## Drude plasma energy, density, minimum optical phonon frequency and lattice parameter c for a set of crystals of space group P4mm that contain tungsten: calculated values

Calculations with PBEsol in VASP 6.6.1 were carried out for 7 crystals of space group P4mm that contain tungsten. The table gives the resulting Drude plasma energy, density, minimum optical phonon frequency and lattice parameter c.

| crystal | Drude plasma energy (eV) | density (g/cm³) | min. optical phonon at Γ (cm⁻¹) | c (Å) |
|---|---|---|---|---|
| TiAlPtW | 4.4 | 12.517 | 116.3 | 5.9961 |
| NbW2Mo | 7.5 | 14.443 | 133.9 | 6.3588 |
| TiTaW2 | 6.8 | 15.317 | 110.8 | 6.4694 |
| TaNbW2 | 7.7 | 16.129 | 120.3 | 6.4731 |
| AlCoIrW | 4.5 | 14.700 | 132.3 | 6.7356 |
| Nb2W2CN | 5.0 | 12.809 | 125.1 | 7.7302 |
| W2Si3Ge | 2.8 | 10.550 | 131.7 | 7.9158 |

The highest Drude plasma energy in the table belongs to TaNbW2 (7.7 eV), the lowest to W2Si3Ge (2.8 eV). Crystals with a higher density tend to have a higher Drude plasma energy as well, although the relation is not strict. The tendency does not hold for TiTaW2 and NbW2Mo: with 15.317 g/cm³ the density of TiTaW2 is higher than the 14.443 g/cm³ of NbW2Mo, while the Drude plasma energy of TiTaW2, 6.8 eV, is lower than that of NbW2Mo, 7.5 eV.